Here are 12 crystals of space group P3m1 that contain silver with their elastic constant C11, volume per atom and formation energy. Every value comes from a SevenNet-l3i5 calculation run in SevenNet 0.13.0.

\begin{tabular}{lrrr}
\hline
crystal & C11 (GPa) & volume per atom (Å³) & formation energy (eV/atom) \\
\hline
YAgSe2 & 50.7 & 28.805 & -1.087 \\
AgSbTeSe & 63.9 & 27.007 & -0.109 \\
CuAgSn3 & 70.9 & 23.447 & 0.080 \\
Cu2AgAuSn4 & 82.8 & 21.575 & -0.052 \\
Cu2AgSn2 & 88.4 & 19.141 & 0.035 \\
Al3CuAg & 120.4 & 16.715 & -0.073 \\
AlCo2Ag2Bi & 125.0 & 17.929 & 0.030 \\
Ni2AgSn2 & 139.5 & 17.397 & -0.155 \\
Al7Co4Ag3 & 159.3 & 14.790 & -0.057 \\
AlCo2Ag2Sb & 163.5 & 16.790 & -0.029 \\
AlCo2Ag2P & 170.7 & 14.682 & -0.145 \\
AlCu2Ag & 173.3 & 14.085 & -0.081 \\
\hline
\end{tabular}

There is a clear tendency here for a higher elastic constant C11 to come with a smaller volume per atom. The trend does not hold for Ni2AgSn2 and Al3CuAg. With 139.5 GPa against 120.4 GPa, Ni2AgSn2 is the one whose elastic constant C11 is higher, but its volume per atom is larger (17.397 Å³ against 16.715 Å³). No crystal in the table exceeds the elastic constant C11 of AlCu2Ag, at 173.3 GPa, and none falls below that of YAgSe2, at 50.7 GPa.